Comparing films with (11-20) faces by surface energy, minimum direct gap, electron affinity and ionisation energy

The table below lists the surface energy, minimum direct gap, electron affinity and ionisation energy of 15 films with (11-20) faces, all calculated with PBE in SIESTA.

```
crystal           crystal structure    film  surface energy (J/m²)  minimum direct gap (eV)  electron affinity (eV)  ionisation energy (eV)
BeGeAs2(11-20)                  R3m   3.9 Å                  0.618                    1.389                   4.274                   5.336
GaIn3As4(11-20)                 R3m  10.8 Å                  0.461                    0.731                   4.096                   4.827
Al2InP3(11-20)                 P3m1   8.0 Å                  0.747                    1.599                   4.025                   5.481
Al2InN3(11-20)                 P3m1   8.1 Å                  1.612                    1.085                   3.953                   5.038
Cd2PCl(11-20)                  P3m1   6.4 Å                  0.264                    1.295                   3.942                   5.237
GaAlP2(11-20)                  P3m1   3.9 Å                  0.653                    2.238                   3.640                   5.745
Li2TaNbO6(11-20)                R-3  10.4 Å                  0.930                    3.147                   3.582                   6.719
MgZn2CdS4(11-20)               P3m1   9.9 Å                  0.430                    2.463                   3.545                   6.008
GaInSbAs(11-20)                P3m1   4.4 Å                  0.264                    1.542                   3.538                   5.080
Ga3AsPN(11-20)                 P3m1   3.7 Å                  0.286                    2.301                   3.253                   5.473
Na3Li3Bi2(11-20)              P-6m2  13.0 Å                  0.363                    0.195                   3.040                   3.215
AlN(11-20)                 wurtzite   6.3 Å                  2.414                    2.844                   2.947                   5.791
CuAuI2(11-20)                  P3m1   4.4 Å                  0.076                    1.940                   2.921                   4.860
Na3Ag2Cl5(11-20)               R-3m   4.0 Å                  0.203                    3.343                   2.844                   6.187
BN(11-20)                  wurtzite   5.1 Å                  2.430                    3.903                   2.678                   6.581
```

Here minimum direct gap and ionisation energy go hand in hand. Where the minimum direct gap is larger, the ionisation energy is usually higher too. CuAuI2(11-20) and BeGeAs2(11-20) go against this trend. CuAuI2(11-20) has the larger minimum direct gap (1.940 eV against 1.389 eV), yet its ionisation energy is lower, at 4.860 eV against 5.336 eV.